Crystals that contain copper and their Fermi velocity and mean nearest-neighbour distance

For 15 crystals that contain copper, we calculated the Fermi velocity and mean nearest-neighbour distance with r2SCAN as implemented in VASP. Unlike the other columns, the mean atomic mass was not calculated but taken from the formula.

| crystal | mean atomic mass (u) | mean Fermi velocity (×10⁵ m/s) | mean nearest-neighbour distance (Å) |
|---|---|---|---|
| CuF (I4/mmm) | 41.3 | 1.974 | 2.15 |
| GaCuSeS (P3m1) | 61.1 | 2.216 | 2.30 |
| NbNiCu2 (F-43m) | 69.7 | 2.670 | 2.56 |
| Cu2NF (P-4m2) | 40.0 | 3.600 | 1.94 |
| CuS (wurtzite) | 47.8 | 4.383 | 2.23 |
| Ta2AlCu (Pmmm) | 113.1 | 4.487 | 2.76 |
| TaCu (WC type) | 122.2 | 5.114 | 2.77 |
| CuPd2Sn (P-6m2) | 98.8 | 6.670 | 2.62 |
| CuSe (P4_2/mmc) | 71.3 | 7.412 | 2.41 |
| CuSbTe2 (R-3m) | 110.1 | 8.147 | 2.89 |
| AlCuPt (half-Heusler) | 95.2 | 9.316 | 2.47 |
| CuAg (C2/m) | 85.7 | 10.439 | 2.58 |
| ZnCu2 (I4/mmm) | 64.2 | 11.476 | 2.50 |
| AlCu2Au (Heusler) | 87.8 | 12.989 | 2.61 |
| CdCu (CsCl type) | 88.0 | 14.578 | 2.73 |

Of all crystals listed, CuSbTe2 has the largest mean nearest-neighbour distance (2.89 Å), while Cu2NF has the smallest mean nearest-neighbour distance (1.94 Å). On the whole, the mean atomic mass and the mean nearest-neighbour distance rise together, with a higher mean atomic mass mostly matching a larger mean nearest-neighbour distance. A departure from this pattern appears for AlCuPt and CuAg. The mean atomic mass is higher for AlCuPt (95.2 u) than for CuAg (85.7 u), yet the mean nearest-neighbour distance is smaller for AlCuPt (2.47 Å) than for CuAg (2.58 Å).